A look at ionisation energy, surface energy and electron affinity in films with (110) faces

For 13 films with (110) faces, we calculated the ionisation energy, surface energy and electron affinity. The calculations used PBEsol and were carried out in GPAW.

| crystal | crystal structure | film | ionisation energy (eV) | surface energy (J/m²) | electron affinity (eV) |
|---|---|---|---|---|---|
| Li3Sb(110) | Fm-3m | 9.2 Å | 3.8 | 0.601 | 2.9 |
| InBi(110) | zinc blende | 11.8 Å | 4.1 | 0.342 | 4.1 |
| SiS2(110) | I-42d | 13.6 Å | 6.7 | 0.696 | 4.4 |
| TaCrO4(110) | I4_1md | 4.7 Å | 5.8 | 1.280 | 5.0 |
| MgCdTe2(110) | I-42d | 6.9 Å | 5.5 | 0.341 | 3.6 |
| Lu2Si2O7(110) | C2/m | 10.6 Å | 6.6 | 1.062 | 2.6 |
| Ga3AsP2(110) | Cmc2_1 | 11.4 Å | 5.2 | 0.750 | 3.9 |
| SrSe(110) | rock salt | 11.0 Å | 4.0 | 0.804 | 2.4 |
| ZrCoBi(110) | half-Heusler | 10.9 Å | 4.1 | 1.707 | 3.9 |
| AlSb(110) | zinc blende | 17.4 Å | 4.9 | 0.641 | 4.3 |
| BAs(110) | zinc blende | 16.9 Å | 5.1 | 1.702 | 4.9 |
| GaAgSe2(110) | I-42d | 8.4 Å | 5.7 | 0.340 | 4.3 |
| Y2ScInN4(110) | P4mm | 9.5 Å | 3.5 | 0.999 | 2.4 |

The surface energy spans a range from 0.340 J/m² for GaAgSe2(110) to 1.707 J/m² for ZrCoBi(110). Sorting the crystals by electron affinity does not sort them by surface energy in any recognisable way.